**Crystals that contain antimony: band gap, density and volume per atom**

The table lists band gap, density and volume per atom for 10 crystals that contain antimony, calculated with r2SCAN+D3(BJ)-ATM in the unnamed plane-wave code. The mean atomic mass depends only on the formula of a crystal and is therefore not part of the calculated results.

```
crystal             band gap (eV)  density (g/cm³)  volume per atom (Å³)  mean atomic mass (u)
Ga5SbAs4 (Imm2)             0.598             5.42                  23.6                 77.01
In6Sb2As3P (Cm)             0.000             6.63                  24.8                 99.02
Nb3Sb2 (R-3m)               0.000             8.20                  21.1                104.45
Ga3SbAs2 (I-4m2)            0.530             5.45                  24.4                 80.13
Zn3Ga3Sb2AsS3 (Cm)          0.663             4.92                  23.0                 68.33
Ga2SbP (P-4m2)              0.526             5.05                  24.0                 73.05
SbI3Cl8 (P-1)               1.432             3.40                  32.0                 65.51
Ga3InSb3As (Amm2)           0.000             5.55                  28.6                 95.52
Ga2BSbAs2 (P3m1)            1.028             5.56                  21.0                 70.31
In4SbAsP2 (Pmm2)            0.214             5.27                  28.3                 89.74
```

Among the 3 crystals that contain indium, the band gap averages 0.071 eV. For the remaining crystals, the average is 0.682 eV. As a rule, though not without exceptions, the band gap is smaller for crystals whose mean atomic mass is higher. A departure from this pattern is seen for Ga5SbAs4 and Ga2SbP. Their mean atomic masses are 77.01 u and 73.05 u, so Ga5SbAs4 has the higher mean atomic mass, but the band gaps are 0.598 eV and 0.526 eV, so the band gap of Ga5SbAs4 is larger.